### Work function and density of states near the Fermi level of films that contain platinum

The work function and density of states near the Fermi level tabulated here were calculated for 16 films that contain platinum. The calculations used LDA and were run in SIESTA. The geometries used here are not relaxed with the same method as the properties. They come from an earlier relaxation with r2SCAN.

\begin{tabular}{lrrrr}
\hline
crystal & crystal structure & film & work function (eV) & DOS within 0.2 eV of the Fermi level (states/eV per atom) \\
\hline
Pt2Si(10-10) & P-62m & 22.5 Å & 5.21 & 0.245 \\
Al6NiCuPt2(11-20) & P3m1 & 8.3 Å & 4.78 & 0.347 \\
CoPtSi2(010) & Pmc2\_1 & 17.7 Å & 4.86 & 0.303 \\
TiPtGe2(010) & Pmc2\_1 & 12.9 Å & 5.00 & 0.684 \\
CoPtSiGe(010) & Pmc2\_1 & 18.1 Å & 4.81 & 0.339 \\
CaGaPt(010) & Pnma & 8.8 Å & 3.39 & 0.548 \\
Nb2PtRu(110) & P4/mmm & 6.0 Å & 4.49 & 1.065 \\
PdPtSi2(010) & Pmc2\_1 & 12.0 Å & 4.88 & 0.475 \\
NiPtSiGe(010) & P2\_1/m & 7.1 Å & 4.87 & 0.522 \\
Al2NiPt(100) & I4/mmm & 10.4 Å & 4.84 & 0.393 \\
CuPt(100) & C2/m & 6.6 Å & 4.84 & 0.884 \\
PtRu3(100) & Imm2 & 6.8 Å & 4.98 & 1.302 \\
CoPtO2(11-20) & R-3m & 8.4 Å & 4.73 & 0.708 \\
PtIrSiGe(010) & Pmn2\_1 & 11.0 Å & 4.86 & 0.559 \\
Mg2TaPt3(101) & P4/mmm & 11.1 Å & 4.24 & 0.447 \\
NiPt3Si4(010) & P2\_1/m & 8.8 Å & 4.99 & 0.368 \\
\hline
\end{tabular}

The largest work function in the table belongs to Pt2Si(10-10) (5.21 eV). The smallest work function belongs to CaGaPt(010) (3.39 eV). Within this set, knowing the work function of a crystal says little about its density of states near the Fermi level.